We calculated electron affinity and minimum direct gap for 8 films that contain oxygen with SCAN+rVV10, using VASP 6.6.1. The table gives the results. The crystal structures were relaxed beforehand with HSE06.

```json
[
  {"crystal": "CaSnO3(11-20)", "crystal structure": "R-3", "film": "11.0 Å", "electron affinity (eV)": 3.711, "minimum direct gap (eV)": 2.85},
  {"crystal": "TaGaO4(001)", "crystal structure": "P2/c", "film": "7.4 Å", "electron affinity (eV)": 3.735, "minimum direct gap (eV)": 3.43},
  {"crystal": "Ca2PtO4(100)", "crystal structure": "Pbam", "film": "11.4 Å", "electron affinity (eV)": 3.774, "minimum direct gap (eV)": 0.76},
  {"crystal": "Bi2SeO6(110)", "crystal structure": "Ccce", "film": "10.7 Å", "electron affinity (eV)": 3.848, "minimum direct gap (eV)": 3.10},
  {"crystal": "Sr2ScBiO6(11-20)", "crystal structure": "R-3", "film": "11.6 Å", "electron affinity (eV)": 4.451, "minimum direct gap (eV)": 1.78},
  {"crystal": "GeO2(101)", "crystal structure": "P4_12_12", "film": "4.1 Å", "electron affinity (eV)": 4.561, "minimum direct gap (eV)": 4.17},
  {"crystal": "LaBiO4(001)", "crystal structure": "C2/c", "film": "10.3 Å", "electron affinity (eV)": 4.773, "minimum direct gap (eV)": 1.25},
  {"crystal": "ZnGeO3(001)", "crystal structure": "Pnma", "film": "10.0 Å", "electron affinity (eV)": 5.457, "minimum direct gap (eV)": 2.05}
]
```

The minimum direct gap is largest for GeO2(101), at 4.17 eV, and smallest for Ca2PtO4(100), at 0.76 eV. The electron affinity and the minimum direct gap show no clear relation in this table. With almost equal electron affinity, 3.711 eV for CaSnO3(11-20) and 3.774 eV for Ca2PtO4(100), the two differ clearly in minimum direct gap: 2.85 eV against 0.76 eV.